**Density of states near the Fermi level and volume per atom of crystals of space group R-3m, a worked exercise**

Consider the following 10 crystals of space group R-3m. Their density of states near the Fermi level and volume per atom were calculated using VASP at the PBE level, and the results are given in the table.

| crystal | DOS within 0.2 eV of the Fermi level (states/eV per atom) | volume per atom (Å³) |
|---|---|---|
| Al5In2 | 0.44 | 19.824 |
| TiNbN2 | 0.43 | 10.192 |
| Hf4TiC5 | 0.15 | 12.095 |
| In2Cu3Rh3 | 0.72 | 15.150 |
| Hf2Ni3S2 | 0.70 | 14.764 |
| LuMnIn2Ni4 | 0.59 | 15.276 |
| In5Bi | 0.32 | 33.065 |
| Ge3Sn2 | 0.07 | 28.785 |
| Si4C | 0.14 | 16.154 |
| Al4NiRhRu2 | 0.19 | 13.137 |

The highest density of states near the Fermi level in the table belongs to In2Cu3Rh3, at 0.72 states/eV per atom, and the lowest to Ge3Sn2, at 0.07 states/eV per atom. Knowing the density of states near the Fermi level of a crystal in this table tells us little about its volume per atom. Splitting the table, the mean density of states near the Fermi level is 0.52 states/eV per atom for the 4 crystals that contain indium and 0.28 states/eV per atom for the remaining ones.